Table of formation energy, density and volume per atom for crystals of space group P3m1

The formation energy, density and volume per atom shown here for 18 crystals of space group P3m1 come from LDA calculations run in CP2K 2026.2. The mean atomic mass isn't a calculated result. It follows directly from the formula.

```
crystal,formation energy (eV/atom),density (g/cm³),volume per atom (Å³),mean atomic mass (u)
B8Sb3As4N,0.30,5.7,13.970,48
ZnCdSeS,-0.68,5.2,22.878,72
CaAlSiH,-0.48,2.5,16.197,24
Ge15Pb,0.06,5.9,22.718,81
Bi2PCl,-0.18,7.6,26.546,121
Cd3HgTe2Se2,-0.36,6.4,30.629,119
MgZn3SeS3,-0.98,4.0,20.361,49
Zn3Cd3SeS5,-0.74,4.9,21.952,64
CdHg2Te2S,-0.24,7.2,30.593,133
InBSb2,0.45,6.2,24.831,92
Sb2TeSe,-0.16,6.5,28.587,113
Al2GaB3Sb6,0.29,5.4,22.532,74
Zn5CdO6,-1.53,6.1,12.142,45
SiGe7,0.01,5.2,21.483,67
Ga3SbP2,-0.26,4.9,22.277,65
AlBBiAs,0.31,6.8,19.770,80
Al2Ga3InP6,-0.44,3.8,20.635,47
Ca2SbCl,-1.61,3.1,31.788,59
```

In most cases, the crystals with a larger volume per atom also show a higher mean atomic mass. Ca2SbCl doesn't follow this tendency: its volume per atom is larger than that of Ge15Pb (31.788 Å³ against 22.718 Å³), yet its mean atomic mass is lower (59 u against 81 u).